Minimum direct gaps of crystals of three elements

This table holds the minimum direct gaps of 9 crystals of three elements. The numbers come from PBE0@PBE calculations run in GPAW 26.7.0. Before these calculations, the structures were relaxed with a different method, PBEsol. The mean atomic mass is taken from the formula. It is not a result of the calculations.

<table>
<tr><th>crystal</th><th>structure</th><th>mean atomic mass (u)</th><th>minimum direct gap (eV)</th></tr>
<tr><td>SICl</td><td>R-3</td><td>64.80</td><td>2.80</td></tr>
<tr><td>CsNbF6</td><td>R-3</td><td>42.48</td><td>9.09</td></tr>
<tr><td>Zn2CdO3</td><td>Imm2</td><td>48.53</td><td>2.39</td></tr>
<tr><td>Ba2ZnO3</td><td>C2/c</td><td>64.67</td><td>5.43</td></tr>
<tr><td>AgBiSe2</td><td>R-3m</td><td>118.70</td><td>1.68</td></tr>
<tr><td>LuPO4</td><td>I4_1/amd</td><td>44.99</td><td>8.79</td></tr>
<tr><td>AlGa4Sb5</td><td>I-4</td><td>91.47</td><td>1.53</td></tr>
<tr><td>Si4SnC5</td><td>I-4</td><td>29.11</td><td>3.63</td></tr>
<tr><td>ZrHfSe4</td><td>Pc</td><td>97.60</td><td>2.26</td></tr>
</table>

Crystals with a higher mean atomic mass tend to have a smaller minimum direct gap. Take LuPO4 and Si4SnC5. The mean atomic mass of LuPO4 is higher (44.99 u vs. 29.11 u), but its minimum direct gap is larger (8.79 eV vs. 3.63 eV). This goes against the trend.